For 7 crystals of space group P4/mmm that contain copper, the table gives mean nearest-neighbour distance and density. The values come from HISS calculations run in the unnamed code. The mean atomic mass is not a calculated result. It follows from the formula.

```
crystal      mean nearest-neighbour distance (Å)  density (g/cm³)  mean atomic mass (u)
Cd4CuPt                                     2.74              9.2                   118
Ti3Cu2W                                     2.67              8.4                    76
Al6Cu3PtRu2                                 2.57              7.8                    62
TiAlCu2                                     2.59              6.1                    50
Ti5Cu3                                      2.71              6.0                    54
SrCuO2                                      2.11              5.8                    46
Y3Zn2Cu                                     3.06              5.7                    77
```

Crystals with a larger mean nearest-neighbour distance mostly have a higher mean atomic mass as well. TiAlCu2 and Al6Cu3PtRu2 go against this: TiAlCu2 has the larger mean nearest-neighbour distance of the two (2.59 Å against 2.57 Å), yet its mean atomic mass is lower, 50 u against 62 u. Of all entries, Y3Zn2Cu has the largest mean nearest-neighbour distance (3.06 Å) and SrCuO2 the smallest (2.11 Å). Close in mean nearest-neighbour distance, at 2.74 Å and 2.71 Å, the crystals Cd4CuPt and Ti5Cu3 are far apart in mean atomic mass, at 118 u and 54 u.